# Table of crystals of space group Pm that contain chlorine with band gaps

I computed band gaps for 9 crystals of space group Pm that contain chlorine with PBE, using GPAW. The results are in the table. The mean atomic mass follows from the formula alone.

| crystal | mean atomic mass (u) | band gap (eV) |
|---|---|---|
| Li2PH2Cl | 13.72 | 0.0 |
| Ce2Br3Cl3 | 78.29 | 0.0 |
| Na2SbH2Cl | 34.20 | 0.6 |
| Ag5PS4ICl | 71.74 | 1.2 |
| CdHg3Sb4S8Cl4 | 79.97 | 1.2 |
| Cd3HgSb4S8Cl4 | 71.16 | 1.5 |
| CsSrI2Cl | 101.96 | 3.9 |
| Rb3KCl2F2 | 50.55 | 4.7 |
| RbK3Cl2F2 | 38.96 | 5.0 |

The mean atomic mass does not track the band gap here, as far as I can see.

Measured band gaps are usually larger than those from PBE. Calculations of this kind do not show whether all of these crystals can be made. Some exist only on paper.